### Crystals that contain aluminium: transverse speed of sound, Young's modulus and density

Using UPET at the PET-OMAD-S+D3(BJ) level, we calculated the transverse speed of sound, Young's modulus and density of 9 crystals that contain aluminium. The values are listed below.

```
crystal	structure	transverse speed of sound (km/s)	Young's modulus (GPa)	density (g/cm³)
Al2InSb2As	I-4m2	2.18	61	4.88
Al2GaSb2As	I-4m2	2.53	77	4.73
Al2BSb2As	I-4m2	2.75	92	4.73
Al5As2P3	R3m	3.62	102	3.01
Al4AsP3	P-43m	3.78	103	2.79
AlIn3N4	Pmm2	3.07	160	6.42
Sc2Al3InN6	P-3m1	5.44	381	5.26
Sc3AlN4	Pm-3m	6.33	417	4.39
ScAl2GaN4	R-3m	5.82	419	5.13
```

As the Young's modulus becomes higher, the transverse speed of sound mostly becomes higher too, with some exceptions. AlIn3N4 and Al5As2P3 go against this tendency. The Young's modulus is higher for AlIn3N4 (160 GPa) than for Al5As2P3 (102 GPa), whereas the transverse speed of sound of AlIn3N4, 3.07 km/s, is lower than that of Al5As2P3, 3.62 km/s. The 3 crystals that contain scandium have a mean Young's modulus of 406 GPa, compared with 99 GPa for the others. ScAl2GaN4 has the highest Young's modulus in the table, at 419 GPa, whereas the lowest Young's modulus belongs to Al2InSb2As, at 61 GPa.